### Table of formation energy, band gap and mean nearest-neighbour distance for crystals of space group Cm

For 19 crystals of space group Cm, I calculated the formation energy, band gap and mean nearest-neighbour distance with r2SCAN in VASP, and the results are in the table below.

\begin{tabular}{lrrr}
\hline
crystal & formation energy (eV/atom) & band gap (eV) & mean nearest-neighbour distance (Å) \\
\hline
Al2In4AsPN4 & -0.361 & 0.00 & 2.089 \\
In4B2As3P3 & -0.132 & 0.25 & 2.220 \\
TaNbSb2 & -0.103 & 0.00 & 2.791 \\
GaIn5As5P & -0.392 & 0.29 & 2.536 \\
KNaAg4S3 & -0.559 & 0.23 & 2.630 \\
Sc2Ge2Te4S & -0.837 & 1.05 & 2.679 \\
AlGaIn2P4 & -0.487 & 1.65 & 2.411 \\
Al5CoCu & -0.189 & 0.00 & 2.508 \\
Al3GaS6 & -1.117 & 2.12 & 2.284 \\
Al3InBP5 & -0.472 & 1.16 & 2.235 \\
Al4PN3 & -1.150 & 0.80 & 1.956 \\
AlGa4As3P2 & -0.516 & 1.62 & 2.392 \\
Al2InBAs4 & -0.230 & 0.28 & 2.305 \\
Sn4Te2SeS5 & -0.363 & 0.00 & 2.656 \\
Hg5Te3Se2 & -0.206 & 0.00 & 2.744 \\
Al5GaAs5P & -0.618 & 1.73 & 2.429 \\
Ti3VO8 & -3.188 & 0.82 & 1.838 \\
Ga6Sb5N & -0.072 & 0.00 & 2.417 \\
BaSrP2O6 & -2.609 & 0.86 & 1.760 \\
\hline
\end{tabular}

The highest formation energy belongs to Ga6Sb5N (−0.072 eV/atom), while Ti3VO8 has the lowest (−3.188 eV/atom). Broadly speaking, a crystal with a larger band gap has a lower formation energy, but the pattern is not strict. AlGaIn2P4 doesn't follow this. Its band gap is larger than that of Al4PN3 (1.65 eV against 0.80 eV), yet its formation energy, −0.487 eV/atom, is higher than the −1.150 eV/atom of Al4PN3.